Values of minimum direct gaps across crystals of space group P-6m2

Calculations with vdW-DF in SIESTA 5.4.2 give the minimum direct gaps of 8 crystals of space group P-6m2, collected in the table. These calculations start from structures relaxed with PBE+D3(BJ). Mean atomic masses follow from the composition and are not outputs of the calculations.

| crystal | minimum direct gap (eV) | mean atomic mass (u) |
|---|---|---|
| Al4PN3 | 1.71 | 22.6 |
| WMoSe4 | 1.34 | 99.3 |
| WSeS | 1.09 | 98.3 |
| MoSeS | 0.95 | 69.0 |
| WMoSe2S2 | 0.78 | 83.6 |
| Ga4PN3 | 0.38 | 44.0 |
| GaInTe2 | 0.36 | 109.9 |
| B4PN3 | 0.16 | 14.5 |

The minimum direct gap spans from 0.16 eV for B4PN3 to 1.71 eV for Al4PN3. The data give no clear link between the mean atomic mass and the minimum direct gap. Going down the group for the varied element, the minimum direct gap changes direction along the way (B4PN3 0.16 eV, Al4PN3 1.71 eV, Ga4PN3 0.38 eV).